### Mean nearest-neighbour distance, maximum zone-centre phonon frequency without LO shift, density and bulk modulus in a set of crystals of space group R3m

This table collects calculated mean nearest-neighbour distance, maximum zone-centre phonon frequency without LO shift, density and bulk modulus for 16 crystals of space group R3m, obtained with PET-OMat-S+D3(BJ) in UPET.

| crystal | mean nearest-neighbour distance (Å) | max. phonon at Γ, no LO shift (cm⁻¹) | density (g/cm³) | bulk modulus (GPa) |
|---|---|---|---|---|
| ScAlIn2N4 | 2.2128 | 647.8 | 6.620 | 193.9 |
| Ga2AsP | 2.3841 | 352.6 | 4.732 | 74.5 |
| Ga4In3P7 | 2.3953 | 376.9 | 4.438 | 72.4 |
| ZnBe3Te2S2 | 2.2548 | 618.9 | 4.463 | 71.7 |
| Zn3CdSeS3 | 2.3813 | 309.2 | 4.653 | 67.8 |
| Al3In2SbAs4 | 2.5320 | 365.6 | 4.628 | 59.6 |
| LiYNCl | 2.3698 | 451.9 | 3.824 | 58.8 |
| Cd4HgS5 | 2.5408 | 295.4 | 5.311 | 57.7 |
| BiPTe2Se | 2.8607 | 292.1 | 7.001 | 45.1 |
| Cd2TeSe | 2.6956 | 174.5 | 5.661 | 43.0 |
| InBiS3 | 2.6681 | 283.7 | 5.890 | 40.0 |
| Bi2Sb2Se3S3 | 2.7827 | 263.1 | 6.324 | 33.6 |
| Mg2PBr | 2.4823 | 413.6 | 2.505 | 32.3 |
| Al2TeSe | 2.5516 | 442.8 | 3.952 | 27.4 |
| Rb4CdAsP | 3.0278 | 323.4 | 3.264 | 14.5 |
| Cs4CdAsP | 3.1174 | 324.5 | 3.883 | 13.0 |

As a tendency, the maximum zone-centre phonon frequency without LO shift decreases as the mean nearest-neighbour distance increases, so crystals with a larger mean nearest-neighbour distance mostly show a lower maximum zone-centre phonon frequency without LO shift. Al2TeSe and Zn3CdSeS3 break the pattern. The mean nearest-neighbour distance is 2.5516 Å for Al2TeSe and 2.3813 Å for Zn3CdSeS3, yet the maximum zone-centre phonon frequency without LO shift of Al2TeSe, 442.8 cm⁻¹, is higher than the 309.2 cm⁻¹ of Zn3CdSeS3. The highest maximum zone-centre phonon frequency without LO shift belongs to ScAlIn2N4, at 647.8 cm⁻¹, while Cd2TeSe has the lowest, at 174.5 cm⁻¹.